### On the formation energy and degree of spin polarisation near the Fermi level of crystals that contain barium

The following table holds calculated formation energy and degree of spin polarisation near the Fermi level for 9 crystals that contain barium. The calculations used PBE and were run in Quantum ESPRESSO.

| crystal | structure | formation energy (eV/atom) | degree of spin polarisation (%) |
|---|---|---|---|
| Ba2TaFeO6 | P4/mmm | −2.5640 | 61.8 |
| Ba2ZrRuO6 | Fm-3m | −2.5407 | 98.7 |
| Ba2InReO6 | Fm-3m | −2.0955 | 100.0 |
| BaSrRu2O6 | Fm-3m | −1.7401 | 1.7 |
| BaCoSO | Cmcm | −1.4532 | 92.8 |
| BaRu2PbO6 | Imm2 | −1.3359 | 42.1 |
| Ba2VAlSe6 | P4/mmm | −1.0736 | 49.3 |
| BaCoCuAs2 | I-4m2 | −0.4889 | 25.8 |
| Ba2MnReSb4 | I-4m2 | −0.3454 | 1.3 |

With 100.0 %, Ba2InReO6 has the highest degree of spin polarisation near the Fermi level of all, while the degree of spin polarisation near the Fermi level of Ba2MnReSb4, 1.3 %, is the lowest in the table. Crystals with a higher formation energy tend to have a lower degree of spin polarisation near the Fermi level, though not without exception. Compare Ba2VAlSe6 and BaSrRu2O6: the first has the higher formation energy, −1.0736 eV/atom against −1.7401 eV/atom, but its degree of spin polarisation near the Fermi level is higher, 49.3 % against 1.7 %. Ba2InReO6 and Ba2TaFeO6 form a second exception: Ba2InReO6 has the higher formation energy (−2.0955 eV/atom against −2.5640 eV/atom), yet its degree of spin polarisation near the Fermi level is higher (100.0 % against 61.8 %). Taking the 6 crystals that contain oxygen as a group, their mean degree of spin polarisation near the Fermi level is 66.2 %, against 25.5 % for all others. Whether every one of these crystals can actually be made is not settled by such calculations. Some are known only on paper.